The bulk modulus and longitudinal speed of sound given here for 12 crystals of three elements are calculated values, obtained with PET-OMat-S in UPET 0.3.1.

```
crystal    structure  bulk modulus (GPa)  longitudinal speed of sound (km/s)
Pt2SiGe         Pmma               155.5                               4.106
Ta3Si4Ge2         C2               170.8                               5.808
WPN             P3m1               246.9                               6.498
MnCrB8          C2/m               269.4                              11.402
Li2FeO3       Cmc2_1                64.7                               5.674
RuOsP4        P2_1/c               195.9                               6.918
Si8SnC3           Cm                66.3                               6.242
Si3Pb3N8          C2               128.0                               5.321
Ni2Pt2W         C2/m               243.5                               4.691
TiNbMo2         C2/m               187.6                               5.391
Co2IrRu         C2/m               207.9                               5.442
MgZnO2        P4/mmm               152.8                               7.264
```

The longitudinal speed of sound ranges from 4.106 km/s for Pt2SiGe to 11.402 km/s for MnCrB8. The bulk modulus shows no clear dependence on the longitudinal speed of sound among these crystals.